The table lists the outward shift of the neighbours and maximum shift of a host atom of 10 point defects in crystals that contain oxygen, all calculated with PBE in Quantum ESPRESSO.

```
crystal    crystal structure                                               defect  mean outward shift of neighbours (Å)  max. shift of a host atom (Å)
CuO                 P4_2/mmc                          O vacancy, cell of 31 atoms                                 -0.15                           0.15
LaScSi2O7                 C2                         Si vacancy, cell of 32 atoms                                 -0.15                           1.38
Mg2ZnCdO4             P4/mmm  O vacancy (next to 2 Cd and 4 Mg), cell of 31 atoms                                 -0.09                           0.68
GeO2                P4_2/mnm                          O vacancy, cell of 23 atoms                                 -0.04                           0.11
Ga4GeO8                 C2/m  O vacancy (next to 2 Ga and 1 Ge), cell of 25 atoms                                 -0.02                           0.20
Mn3Zn2O8              P6_3mc           O vacancy (next to 3 Mn), cell of 25 atoms                                  0.00                           0.04
CsClO4                 F-43m                         Cs vacancy, cell of 23 atoms                                  0.01                           0.01
NaLiO               P6_3/mmc                         Li vacancy, cell of 23 atoms                                  0.13                           0.16
Na2HgO2               I4/mmm                  Na-on-Hg antisite, cell of 25 atoms                                  0.15                           0.15
HfGeO4                  Cmmm                         Ge vacancy, cell of 23 atoms                                  0.29                           0.65
```

No clear relation between the maximum shift of a host atom and the outward shift of the neighbours was seen in this table.